Computed values for crystals of space group R3: volume per atom, effective electron mass and minimum optical phonon frequency

Calculated volume per atom, effective electron mass and minimum optical phonon frequency are given for 11 crystals of space group R3. The calculations were done with r2SCAN in the unnamed code.

| crystal | volume per atom (Å³) | electron mass (mₑ) | min. optical phonon at Γ (cm⁻¹) |
|---|---|---|---|
| LiTa2AgSe6 | 22.75 | 0.511 | 53.08 |
| LiTa2AgS6 | 19.84 | 0.519 | 47.80 |
| NaZr2BiO6 | 13.66 | 0.662 | 107.27 |
| KLiTa2O6 | 12.37 | 0.765 | 40.05 |
| NaTi2BiO6 | 11.75 | 1.521 | 93.00 |
| LiTa2AgO6 | 11.55 | 1.043 | 77.27 |
| TiZn2PbO6 | 11.22 | 0.445 | 101.74 |
| AlGa5N6 | 11.21 | 0.211 | 150.10 |
| Cd2SiGeO6 | 10.83 | 0.267 | 117.83 |
| LuAl2GaO6 | 9.90 | 0.381 | 149.76 |
| LuAl3O6 | 9.51 | 0.418 | 157.02 |

Of all entries, the volume per atom of LiTa2AgSe6 is largest (22.75 Å³). That of LuAl3O6 is smallest (9.51 Å³). A tendency is seen between volume per atom and minimum optical phonon frequency. Where the volume per atom is larger, the minimum optical phonon frequency is mostly lower. NaZr2BiO6 is an exception. Its volume per atom is larger than that of LiTa2AgO6 (13.66 Å³ against 11.55 Å³). Yet its minimum optical phonon frequency, 107.27 cm⁻¹, is higher than that of LiTa2AgO6, 77.27 cm⁻¹. A further exception is given by LiTa2AgSe6 and KLiTa2O6. The volume per atom of LiTa2AgSe6 is larger, 22.75 Å³ compared with 12.37 Å³. Its minimum optical phonon frequency, however, is higher: 53.08 cm⁻¹ for LiTa2AgSe6, 40.05 cm⁻¹ for KLiTa2O6. Consider LiTa2AgO6 11.55 Å³, LiTa2AgS6 19.84 Å³, LiTa2AgSe6 22.75 Å³. One element is replaced by the next one down its group. The volume per atom rises every time.